For 6 crystals of space group Aem2, the table gives the band gaps. These are calculated values, obtained with PBE0@PBE in GPAW 26.7.0. The atomic positions and cell shapes come from an earlier relaxation with PBEsol. The mean atomic mass column is read off the formula of each crystal and was not calculated.

| crystal | mean atomic mass (u) | band gap (eV) |
|---|---|---|
| Mg4Te2SeS | 57.9 | 3.69 |
| GaInHgS4 | 73.3 | 2.45 |
| In2CdSe4 | 94.0 | 2.21 |
| GaInHgSe4 | 100.1 | 1.78 |
| ZnCdSiTe4 | 102.3 | 2.73 |
| GaInHgTe4 | 127.9 | 1.62 |

The band gap is largest for Mg4Te2SeS, at 3.69 eV, and smallest for GaInHgTe4, at 1.62 eV. The mean atomic mass and the band gap tend to move in opposite directions: crystals with a higher mean atomic mass usually have a smaller band gap.

ZnCdSiTe4 and In2CdSe4 go against this. Although ZnCdSiTe4 has the higher mean atomic mass of the two (102.3 u and 94.0 u), its band gap of 2.73 eV is larger than the 2.21 eV of In2CdSe4. Consider the series GaInHgS4 2.45 eV, GaInHgSe4 1.78 eV, GaInHgTe4 1.62 eV. Here one element is replaced by the next one down its group, and each time the band gap decreases. Keep in mind that such calculations cannot show whether every one of these crystals can be made, and some are known only on paper.